Using SevenNet 0.13.0 with SevenNet-0, we calculated the density and volume per atom of 10 crystals that contain manganese. The results are tabulated here. Mean atomic mass is derived from composition, not from the calculations.

\begin{tabular}{lrrrr}
\hline
crystal & structure & density (g/cm³) & volume per atom (Å³) & mean atomic mass (u) \\
\hline
MnSnO3 & R-3 & 5.84 & 12.613 & 44 \\
Zr2NbMn8Al & P3m1 & 7.55 & 13.595 & 62 \\
MnCoNi5Au & Pmmm & 10.60 & 11.832 & 76 \\
Mn3Co4WP4 & Pm & 8.50 & 11.530 & 59 \\
CaMnO2 & P4/mmm & 4.12 & 12.796 & 32 \\
MnCo2Ni & P3m1 & 9.08 & 10.585 & 58 \\
CsMn2P2 & I4/mmm & 4.65 & 21.766 & 61 \\
Mn6GaPbC2 & P4/mmm & 8.70 & 12.037 & 63 \\
Mn3InC & Pm-3m & 7.87 & 12.314 & 58 \\
Na2MnZnP2 & P-4m2 & 3.39 & 18.628 & 38 \\
\hline
\end{tabular}

The data show a tendency for density to be lower where volume per atom is larger. Compared with MnSnO3, Zr2NbMn8Al has a larger volume per atom (13.595 Å³ versus 12.613 Å³) and yet a higher density (7.55 g/cm³ versus 5.84 g/cm³). Although Zr2NbMn8Al has the larger volume per atom, it is the denser of the two. The reason is its higher mean atomic mass, 62 u against 44 u for MnSnO3, since density equals mean atomic mass over volume per atom. With 21.766 Å³, the volume per atom of CsMn2P2 is the largest in the set. At the other end, MnCo2Ni has 10.585 Å³. Crystals that contain phosphorus (3 in total) have a mean volume per atom of 17.308 Å³, against 12.253 Å³ for the others.